This table holds 11 crystals of space group Pmmm. For each one it gives the maximum zone-centre phonon frequency without LO shift and Young's modulus, as calculated with SevenNet-l3i5 in SevenNet 0.13.0.

```
crystal     max. phonon at Γ, no LO shift (cm⁻¹)  Young's modulus (GPa)
Al4CoNi2Cu                                   350                  122.1
HfRu2W                                       188                   61.4
HfV3O8                                       816                  240.1
Al4CoNi2Ir                                   398                  154.4
Al8CuPtRu6                                   384                  149.8
Sc2ZrAs2S2                                   264                  108.5
Mn3Fe9Co4                                    309                  167.4
Hf4CN3                                       606                  330.1
Al8Co3Ni5                                    330                  142.8
CoNiPtRu                                     244                  205.6
ZrHfTi2N4                                    573                  346.2
```

The maximum zone-centre phonon frequency without LO shift and the Young's modulus tend to rise together. A higher maximum zone-centre phonon frequency without LO shift usually comes with a higher Young's modulus. Compare Al4CoNi2Cu and CoNiPtRu: maximum zone-centre phonon frequency without LO shift 350 cm⁻¹ and 244 cm⁻¹, Young's modulus 122.1 GPa and 205.6 GPa. Here the crystal with the higher maximum zone-centre phonon frequency without LO shift has the lower Young's modulus, against the trend.